The following table covers 14 single layers. Their band gap, electron affinity and ionisation energy are not measured values but results of LDA calculations that I carried out with VASP. All structures had first been relaxed using PBE.

| crystal | band gap (eV) | electron affinity (eV) | ionisation energy (eV) |
|---|---|---|---|
| NbInS4 | 0.172 | 6.1 | 6.31 |
| Sc2SnTe4 | 0.576 | 4.8 | 5.38 |
| SnBi2Te4 | 0.662 | 4.7 | 5.38 |
| MoS3 | 1.121 | 5.6 | 6.68 |
| MgSnI4Br2 | 1.172 | 5.6 | 6.78 |
| MoO3 | 1.852 | 7.0 | 8.81 |
| ZnHgI4 | 1.867 | 4.6 | 6.48 |
| ZnSn2O3 | 1.909 | 3.3 | 5.16 |
| MgSnBr6 | 1.955 | 5.6 | 7.51 |
| MgSn2O3 | 2.035 | 3.0 | 4.99 |
| SrCdBr4 | 2.958 | 4.6 | 7.55 |
| Sr3CaCd4Br16 | 2.998 | 4.6 | 7.58 |
| SrCaCd2Br8 | 3.034 | 4.6 | 7.60 |
| SrCa3Cd4Br16 | 3.084 | 4.5 | 7.63 |

A larger electron affinity usually goes with a smaller band gap in this table. The tendency does not hold for MoO3 and Sc2SnTe4. The electron affinity is 7.0 eV for MoO3 and 4.8 eV for Sc2SnTe4, so it is larger for MoO3, whereas the band gap of MoO3 (1.852 eV) is larger than that of Sc2SnTe4 (0.576 eV). Another case I found runs against the trend as well. For Sr3CaCd4Br16 the electron affinity is 4.6 eV and for ZnSn2O3 it is 3.3 eV, so Sr3CaCd4Br16 has the larger electron affinity. Even so, the band gap of Sr3CaCd4Br16, 2.998 eV, is larger than that of ZnSn2O3, 1.909 eV. Of the crystals in the table, MoO3 has the largest electron affinity (7.0 eV) and MgSn2O3 the smallest (3.0 eV).